The table lists the surface energy, electron affinity, ionisation energy and minimum direct gap of 7 films with (11-20) faces. All values were calculated with r2SCAN in VASP 6.6.1.

| crystal | crystal structure | film | surface energy (J/m²) | electron affinity (eV) | ionisation energy (eV) | minimum direct gap (eV) |
|---|---|---|---|---|---|---|
| AlGa2In2P5(11-20) | R3m | 7.9 Å | 0.77 | 3.99 | 5.620 | 1.913 |
| Al2GaN3(11-20) | P-3m1 | 8.7 Å | 2.91 | 3.96 | 4.827 | 0.870 |
| AlGa2AsP2(11-20) | P3m1 | 3.9 Å | 0.69 | 3.64 | 5.873 | 2.389 |
| ScAl2InN4(11-20) | P3m1 | 5.0 Å | 1.71 | 3.40 | 4.715 | 1.345 |
| La2SO2(11-20) | P-3m1 | 6.0 Å | 1.03 | 1.47 | 4.133 | 2.769 |
| NaLaO2(11-20) | R-3m | 7.2 Å | 1.07 | 0.93 | 3.844 | 2.999 |
| CsClO3(11-20) | R3m | 12.7 Å | 0.18 | 0.79 | 6.636 | 5.844 |

The table shows a tendency. The electron affinity mostly falls as the minimum direct gap grows. AlGa2In2P5(11-20) and Al2GaN3(11-20) go against this tendency. The minimum direct gap of AlGa2In2P5(11-20) is larger, at 1.913 eV against 0.870 eV. Yet its electron affinity is larger, at 3.99 eV against 3.96 eV. Consider the 3 crystals that contain oxygen. Their minimum direct gap has a mean of 3.871 eV. The other crystals have a mean minimum direct gap of 1.629 eV. The minimum direct gap ranges from 0.870 eV for Al2GaN3(11-20) to 5.844 eV for CsClO3(11-20).